Calculated elastic constant C13 and elastic constant C11 of crystals that contain silver

This table brings together 13 crystals that contain silver and reports their elastic constant C13 and elastic constant C11, which we compute with PET-MAD-S 1.6 in UPET 0.3.1.

<table>
<tr><th>crystal</th><th>C13 (GPa)</th><th>C11 (GPa)</th></tr>
<tr><td>Rb2AgBiCl6 (P4/mmm)</td><td>11</td><td>62.89</td></tr>
<tr><td>Cs2TiAg2Se4 (P4_2/mcm)</td><td>15</td><td>49.34</td></tr>
<tr><td>CsAgF2 (P4/mmm)</td><td>23</td><td>47.06</td></tr>
<tr><td>In3AgSb2Te2 (P-4m2)</td><td>36</td><td>69.54</td></tr>
<tr><td>Li4AgF5 (R-3m)</td><td>36</td><td>131.83</td></tr>
<tr><td>Ag2BrF (R-3m)</td><td>43</td><td>81.22</td></tr>
<tr><td>CuAgCl2 (P4/mmm)</td><td>46</td><td>59.67</td></tr>
<tr><td>YZnAgP2 (P3m1)</td><td>51</td><td>141.61</td></tr>
<tr><td>CaZrAg2Pb2 (P-62m)</td><td>61</td><td>93.16</td></tr>
<tr><td>TiCuAgRu (I-4m2)</td><td>91</td><td>220.72</td></tr>
<tr><td>LaAg3B2 (P6/mmm)</td><td>91</td><td>159.91</td></tr>
<tr><td>V4Ag5 (I4/mmm)</td><td>96</td><td>116.49</td></tr>
<tr><td>TaAg2 (P6_422)</td><td>101</td><td>256.82</td></tr>
</table>

The elastic constant C11 ranges from 47.06 GPa for CsAgF2 to 256.82 GPa for TaAg2. A higher elastic constant C11 usually goes with a higher elastic constant C13, although the trend is not strict. Li4AgF5 and CuAgCl2 run against this trend: Li4AgF5 has the higher elastic constant C11 (131.83 GPa against 59.67 GPa), yet its elastic constant C13 is lower, 36 GPa against 46 GPa.